The effective hole mass and band gap of 6 crystals that contain arsenic were calculated with vdW-DF-C09, using SIESTA, and are collected in the table. All structures were first relaxed using PBEsol.

```
crystal     structure  hole mass (mₑ)  band gap (eV)
AlIn3As2P2         Cm             0.1          0.693
AlInAs2        Pmc2_1             0.2          0.853
GaAlAs2        Pmc2_1             0.2          1.075
Al5BAs6          Pmm2             0.2          0.948
Al8SbAs7           Pm             0.3          1.348
Al5InAs6         Pmm2             0.4          1.311
```

Al8SbAs7 has the largest band gap in the table (1.348 eV) and AlIn3As2P2 the smallest (0.693 eV). The effective hole mass and the band gap tend to rise together. The tendency does not hold for Al5InAs6 and Al8SbAs7. Although Al5InAs6 has the larger effective hole mass of the two (0.4 mₑ, 0.3 mₑ), its band gap of 1.311 eV is smaller than the 1.348 eV of Al8SbAs7.